Density and volume per atom of crystals of space group P6_3/mcm

Each row holds one of 10 crystals of space group P6_3/mcm, with its density and volume per atom as calculated by PET-OMat-S in UPET 0.3.1.

```
crystal	density (g/cm³)	volume per atom (Å³)
Y5Ge3	5.453	25.21
Ba3N	3.871	45.69
Zr3Ti2Ge3	6.674	18.27
Nb5N6	7.269	11.39
Ba3C	3.697	47.61
Ti5Sn3	6.426	19.23
Zr5Si3	5.796	19.35
Ta5P6	9.821	16.76
Nb5As6	7.240	19.06
Hf5CuSn3	11.755	20.59
```

Ba3C has the largest volume per atom in the table, at 47.61 Å³, and Nb5N6 has the smallest, at 11.39 Å³. As a rule, though not without exceptions, the density is lower where the volume per atom is larger. Hf5CuSn3 and Zr3Ti2Ge3 run against this tendency: Hf5CuSn3 has the larger volume per atom (20.59 Å³ against 18.27 Å³), yet its density is higher (11.755 g/cm³ against 6.674 g/cm³). Although Hf5CuSn3 has the larger volume per atom, it is denser than Zr3Ti2Ge3, because its atoms are heavier on average: 146 u against 73 u.